Volume per atom and density in a set of crystals that contain silicon

Here we have calculated the volume per atom and density for 13 crystals that contain silicon, using SevenNet-0 as the method and SevenNet as the program, and collected the results in a table.

```
crystal              volume per atom (Å³)  density (g/cm³)
SrZnSi2O6 (C2/c)                     12.1            4.179
Cu4SiSnO8 (P2/m)                     11.2            5.601
Ni3Pd2PtIr2Si4 (Pm)                  13.3           11.266
Si5GeP8 (Pm)                         21.3            2.572
PdPt3Si2Ge2 (Pm)                     16.1           11.521
Co2PtRuSi8 (R3m)                     14.2            6.227
ZrSi2SnO8 (Immm)                     10.4            5.266
CoCu2SiS4 (I-42m)                    17.7            4.021
Pd8SiGe3 (P-6m2)                     15.1           10.038
NiPtSi2 (Pmc2_1)                     13.7            9.378
LaPt2Si (R-3m)                       20.8           11.145
Si5Ge3 (R3m)                         21.5            3.465
HfSiGe (F222)                        16.9            9.147
```

Knowing the density of a crystal in this table does not tell us much about its volume per atom, since the two show no clear relation here. Density depends on just two quantities: the mean atomic mass and the volume per atom. Dividing the first, in u, by the second, in Å³, and multiplying by 1.6605 gives the density in g/cm³. Ni3Pd2PtIr2Si4 and LaPt2Si are close in density, at 11.266 g/cm³ and 11.145 g/cm³, but they differ clearly in volume per atom, which is 13.3 Å³ for Ni3Pd2PtIr2Si4 and 20.8 Å³ for LaPt2Si.